### Crystals of space group I-42m that contain phosphorus: elastic constant C44, transverse speed of sound and lattice parameter c

For 10 crystals of space group I-42m that contain phosphorus, the elastic constant C44, transverse speed of sound and lattice parameter c shown below come from calculations with PET-OMAD-S, run in UPET.

```
crystal,C44 (GPa),transverse speed of sound (km/s),c (Å)
In4SbAs2P,34.6,2.145,12.226
In4BiP3,33.3,2.107,12.121
Ga4AsP3,56.5,3.096,10.983
Ga4SbAsP2,50.4,2.823,11.326
InB3P4,103.2,4.617,9.621
In4SbP3,37.1,2.331,12.036
Cu3PS4,49.2,2.809,10.128
AlGa2InP4,50.1,3.123,11.126
In4AsP3,40.8,2.457,11.858
Ga4Bi2SbP,32.1,1.959,12.135
```

InB3P4 tops the list for elastic constant C44 with 103.2 GPa, while Ga4Bi2SbP comes last with 32.1 GPa. As a rule, transverse speed of sound and elastic constant C44 rise together in this table. The tendency has exceptions, among them AlGa2InP4 and Ga4AsP3. Although the transverse speed of sound of AlGa2InP4 is higher, at 3.123 km/s against 3.096 km/s, its elastic constant C44 is lower: 50.1 GPa against 56.5 GPa.